Calculations with LDA in SIESTA give the net spin moment per atom and formation energy listed below for 6 crystals that contain selenium. The mean atomic mass is given by the formula of each crystal and does not come from the calculations.

```
crystal           mean atomic mass (u)  net moment per atom (μB)  formation energy (eV/atom)
MnGaSe2Cl (P2/m)                  63.6                      0.92                       -0.35
FeSe (NiAs type)                  67.4                      0.92                       -0.07
Re2TeSe3 (P3m1)                  122.8                      0.00                        0.02
VSn3Se8 (P-3m1)                   86.6                      0.08                       -0.40
TaVSe5 (Pmma)                     89.5                      0.12                       -0.33
CrAgP2Se6 (C2)                    69.6                      0.30                       -0.16
```

As a general tendency, the mean atomic mass is lower where the net spin moment per atom is larger. The tendency does not hold for every pair. For TaVSe5, the net spin moment per atom is larger than for VSn3Se8 (0.12 μB and 0.08 μB), but the mean atomic mass is higher (89.5 u and 86.6 u).